### Calculated densities of states near the Fermi level of crystals that contain lead

The table lists the densities of states near the Fermi level of 17 crystals that contain lead, calculated with WC in FLEUR. The crystal structures were relaxed beforehand with PBE. The mean atomic mass is not calculated but follows from the formula.

```
crystal            structure  mean atomic mass (u)  DOS within 0.2 eV of the Fermi level (states/eV per atom)
LuPb2                 I4/mmm                 196.5                                                      0.881
Rh6GePb                P-6m2                 112.2                                                      0.845
Cr6GaPb                 Pm-3                  73.6                                                      0.785
LaPb3             Cu3Au type                 190.1                                                      0.700
W3GePb5                 Fmm2                 184.5                                                      0.686
Li2PbSbN              P4/mmm                  71.4                                                      0.654
AlPb2                 I4/mmm                 147.1                                                      0.631
RuPbO3      cubic perovskite                  71.3                                                      0.561
GePb                   P-3m1                 139.9                                                      0.552
PtPb               NiAs type                 201.1                                                      0.526
Pb4As                 I4/mmm                 180.7                                                      0.497
Pt2GePb               Pmn2_1                 167.5                                                      0.384
SiGe4Pb3                P3m1                 117.5                                                      0.342
NbSnPb2O6             P4/mmm                  72.2                                                      0.296
Li4Au2SnPb               R3m                  93.5                                                      0.259
SiGe2Pb                  R3m                  95.1                                                      0.164
Ge2SnPb                  R3m                 117.8                                                      0.138
```

The density of states near the Fermi level is highest for LuPb2 and lowest for Ge2SnPb, at 0.881 states/eV per atom and 0.138 states/eV per atom. The mean atomic mass and the density of states near the Fermi level show no clear relation in this table.